**Point defects in crystals that contain manganese: gap between filled and empty levels and maximum atomic spin moment**

I ran 11 point defects in crystals that contain manganese through SIESTA at the LDA level. The table gives their gap between filled and empty levels and maximum atomic spin moment. The structures were relaxed with PBE before these calculations.

```
crystal    crystal structure                                                             defect  gap between filled and empty levels (eV)  max. spin moment of an atom (μB)
Mg3MnTe4               P-4m2                                       Mn vacancy, cell of 31 atoms                                     0.000                             4.408
CaMnBiAs              I4/mmm  Ni-doped, +3% biaxial strain in the (001) plane, cell of 40 atoms                                     0.000                             3.481
Mg4MnO5                 R-3m                          O vacancy (site 3 of 3), cell of 39 atoms                                     0.000                             4.448
MnS                     R-3m                                         Fe-doped, cell of 28 atoms                                     0.000                             4.095
Sc2MnSe4            I4_1/amd                                         Cr-doped, cell of 28 atoms                                     0.000                             4.303
MnSe               rock salt                                         Ga-doped, cell of 28 atoms                                     0.115                             4.221
MnP4                     P-1                                                           16.7% Fe                                     0.127                             0.600
Ti2MnNiO6                 R3                                Mn-on-Ni antisite, cell of 40 atoms                                     0.191                             4.144
Mn2TeSe                   Cm                                       Te vacancy, cell of 31 atoms                                     0.661                             4.301
MnBi2Te4                   –                                  Ge-doped, sheet, cell of 28 atoms                                     0.790                             4.272
MnZnS2                    Cm                                         Mg-doped, cell of 32 atoms                                     1.057                             4.265
```

I looked for a relation between maximum atomic spin moment and gap between filled and empty levels. In this table there isn't a clear one. The largest maximum atomic spin moment in the table belongs to the O vacancy in Mg4MnO5 (4.448 μB). The smallest belongs to MnP4 with 16.7% Fe (0.600 μB). Ga-doped MnSe and the Te vacancy in Mn2TeSe are close in maximum atomic spin moment (4.221 μB, 4.301 μB) but not in gap between filled and empty levels (0.115 eV, 0.661 eV).